We report here the formation energy, volume per atom and density of 14 crystals that contain lead, each calculated with PBE in the unnamed code.

| crystal | formation energy (eV/atom) | volume per atom (Å³) | density (g/cm³) |
|---|---|---|---|
| ZnAl2PbO6 (P-6m2) | -1.4323 | 11.925 | 5.88 |
| Ti2NbPbO6 (P4/mmm) | -2.0265 | 11.948 | 6.84 |
| Li2PbSb2O7 (I4/mmm) | -1.4646 | 12.387 | 6.44 |
| SrHf2PbO6 (I-42m) | -2.9103 | 14.124 | 8.79 |
| Au4SiPbP4 (Amm2) | -0.0373 | 20.789 | 9.16 |
| SiGe4SnPb2 (Amm2) | 0.1948 | 29.413 | 6.01 |
| Na8Al3InPb4 (P-6m2) | -0.0021 | 29.601 | 4.24 |
| Ca4MgGe4Pb3 (P-43m) | -0.2885 | 29.693 | 5.11 |
| Na8InHg3Pb4 (P-6m2) | -0.1646 | 30.462 | 5.89 |
| ZnPb3Se3S (R3m) | -0.4558 | 32.619 | 6.08 |
| La12Mg2InPb (P1) | -0.1557 | 33.919 | 6.23 |
| K2Pb7 (P-3m1) | -0.1064 | 36.477 | 7.73 |
| SiSn2Pb5 (R3m) | 0.2655 | 38.924 | 6.94 |
| SnPb7 (Pmm2) | 0.2278 | 43.093 | 7.56 |

There is a clear tendency for the volume per atom to be larger in crystals whose formation energy is higher. For Au4SiPbP4 and ZnPb3Se3S, the trend does not hold: the formation energy is -0.0373 eV/atom for Au4SiPbP4 and -0.4558 eV/atom for ZnPb3Se3S, whereas the volume per atom is 20.789 Å³ and 32.619 Å³, respectively, so the volume per atom of Au4SiPbP4 is smaller. Nor does the tendency hold for SiGe4SnPb2 and La12Mg2InPb. Here the formation energy of SiGe4SnPb2, 0.1948 eV/atom, is higher than the -0.1557 eV/atom of La12Mg2InPb, but the corresponding volume per atom values are 29.413 Å³ and 33.919 Å³, so the volume per atom of SiGe4SnPb2 is smaller. At 43.093 Å³, the volume per atom of SnPb7 is the largest in the table. That of ZnAl2PbO6, 11.925 Å³, is the smallest.